## Elastic constant C11, mean nearest-neighbour distance and lattice parameter c of crystals of the WC type

Using SevenNet with SevenNet-l3i5, we computed the elastic constant C11, mean nearest-neighbour distance and lattice parameter c of 9 crystals of the WC type, and the table reports the results.

```
crystal  C11 (GPa)  mean nearest-neighbour distance (Å)  c (Å)
MoN         481.23                                 2.19   2.85
CoRh        269.27                                 2.57   4.13
TiN         492.92                                 2.16   2.74
AgMo        244.98                                 2.78   4.96
CuRh        306.10                                 2.63   4.25
LiPd        136.95                                 2.64   4.18
CoCu        291.36                                 2.50   4.21
CoAg        225.30                                 2.71   4.58
CoPt        339.19                                 2.66   4.31
```

Among these crystals, TiN has the highest elastic constant C11, 492.92 GPa, and LiPd the lowest, 136.95 GPa. As a rule, though not without exceptions, the crystals with the larger mean nearest-neighbour distances show the lower elastic constants C11. Compared with CoRh, CoPt has a larger mean nearest-neighbour distance (2.66 Å versus 2.57 Å) but an elastic constant C11 that is higher (339.19 GPa versus 269.27 GPa), contrary to the general tendency. LiPd and CoPt have nearly the same mean nearest-neighbour distance, 2.64 Å and 2.66 Å, but clearly different elastic constants C11, 136.95 GPa and 339.19 GPa.